### Calculated band gaps of crystals of space group P3m1 that contain nitrogen

Listed are 10 crystals of space group P3m1 that contain nitrogen and their band gaps. The calculations used vdW-DF2 and were carried out in SIESTA. The structures come from an earlier relaxation with PBEsol. No calculation lies behind the mean atomic mass. It follows directly from the formula.

```json
[
  {"crystal": "AlGaInN3", "mean atomic mass (u)": 42.26, "band gap (eV)": 1.1},
  {"crystal": "ScGaN2", "mean atomic mass (u)": 35.67, "band gap (eV)": 1.0},
  {"crystal": "RuW3N4", "mean atomic mass (u)": 88.58, "band gap (eV)": 0.0},
  {"crystal": "VW3N4", "mean atomic mass (u)": 82.31, "band gap (eV)": 0.0},
  {"crystal": "TiW3N4", "mean atomic mass (u)": 81.93, "band gap (eV)": 0.0},
  {"crystal": "GaInN2", "mean atomic mass (u)": 53.14, "band gap (eV)": 0.4},
  {"crystal": "TaWN2", "mean atomic mass (u)": 98.20, "band gap (eV)": 0.0},
  {"crystal": "W3MoN4", "mean atomic mass (u)": 87.94, "band gap (eV)": 0.0},
  {"crystal": "ScInN2", "mean atomic mass (u)": 46.95, "band gap (eV)": 1.2},
  {"crystal": "ScAl2N3", "mean atomic mass (u)": 23.49, "band gap (eV)": 3.0}
]
```

Of the crystals listed, 3 contain scandium. Their mean band gap is 1.7 eV, while the remaining crystals average 0.2 eV. Crystals with a larger band gap tend to have a lower mean atomic mass. Not every crystal fits. ScInN2 has the larger band gap (1.2 eV, against 1.0 eV for ScGaN2) but the higher mean atomic mass (46.95 u, against 35.67 u).